The table below lists the band gaps of 14 crystals of four elements, as calculated with HSE06@PBE in GPAW. Before the calculations, the structures were relaxed with PBE. Mean atomic masses are fixed by the chemical formula and therefore require no calculation.

\begin{tabular}{lrrr}
\hline
crystal & structure & mean atomic mass (u) & band gap (eV) \\
\hline
Sr2ZrHfO6 & P2\_1/c & 54.09 & 5.8 \\
Mg2SiSnO6 & R3 & 29.14 & 5.1 \\
LaYGa2O6 & R32 & 46.33 & 5.1 \\
GePbB2O6 & R-3 & 39.74 & 5.0 \\
Al5Ga2BN8 & P3m1 & 24.83 & 4.3 \\
Al3Ga2InN6 & P1 & 34.94 & 3.4 \\
Zr2HfSiO8 & P-4m2 & 43.08 & 3.2 \\
Zn2Ga3InO8 & Cm & 41.62 & 2.9 \\
Si2Ge3PbN8 & Pm & 42.38 & 2.4 \\
Mg3Zn4CdSe8 & Pm & 67.41 & 2.3 \\
Al2In2AsP3 & Cmm2 & 56.43 & 1.9 \\
Zn5Te2Se2S & Cm & 77.21 & 1.7 \\
CsAu3PCl & P3m1 & 131.71 & 1.1 \\
Na2Tl2PBr & P4mm & 94.27 & 0.8 \\
\hline
\end{tabular}

At the upper end of the range of band gaps stands Sr2ZrHfO6 with 5.8 eV, and at the lower end Na2Tl2PBr with 0.8 eV. As a rule, those crystals whose band gap is larger have a mean atomic mass that is lower. Not every pair follows the trend. Sr2ZrHfO6, whose band gap is larger than that of Al3Ga2InN6 (5.8 eV versus 3.4 eV), has a mean atomic mass of 54.09 u, which is higher than the 34.94 u found for Al3Ga2InN6. Splitting the table into the 3 crystals that contain phosphorus and the remainder gives mean band gaps of 1.3 eV and 3.7 eV, respectively. The calculations say nothing about whether all of these crystals can be prepared, and some of them have so far existed only on paper.